## Computed volume per atom, Poisson's ratio and shear modulus of selected crystals that contain aluminium

The table lists the volume per atom, Poisson's ratio and shear modulus of 13 crystals that contain aluminium. All values were calculated with PET-OMat-S in UPET.

```
crystal,structure,volume per atom (Å³),Poisson's ratio,shear modulus (GPa)
AlIn2As2N,Imm2,21.9,0.4133,13
AlInP2,R3m,23.5,0.2768,36
AlGa2In5As2N6,Imm2,17.0,0.2981,46
Sc4AlRu3,Im-3m,17.1,0.2946,58
SmTi2AlN,P4/mmm,17.2,0.2812,60
TiAlCu,I4mm,14.6,0.2887,60
AlCo2Mo,Cmmm,12.5,0.3604,62
Sc4AlGa3N8,P3m1,13.0,0.3128,64
Y2Al3GaN6,P1,12.8,0.2961,75
AlGaNiRu,P4mm,13.0,0.2908,82
AlGaRu2,Heusler,13.7,0.2994,92
Nb4AlN5,C2/m,10.5,0.2944,122
YSc8AlGa2N12,C2/m,11.3,0.2182,131
```

In most pairs of crystals, the one with the larger volume per atom has the lower shear modulus. An exception appears with AlGaRu2 and AlCo2Mo. With 13.7 Å³, AlGaRu2 has the larger volume per atom, while AlCo2Mo has 12.5 Å³. The shear modulus of AlGaRu2, 92 GPa, is higher than the 62 GPa of AlCo2Mo.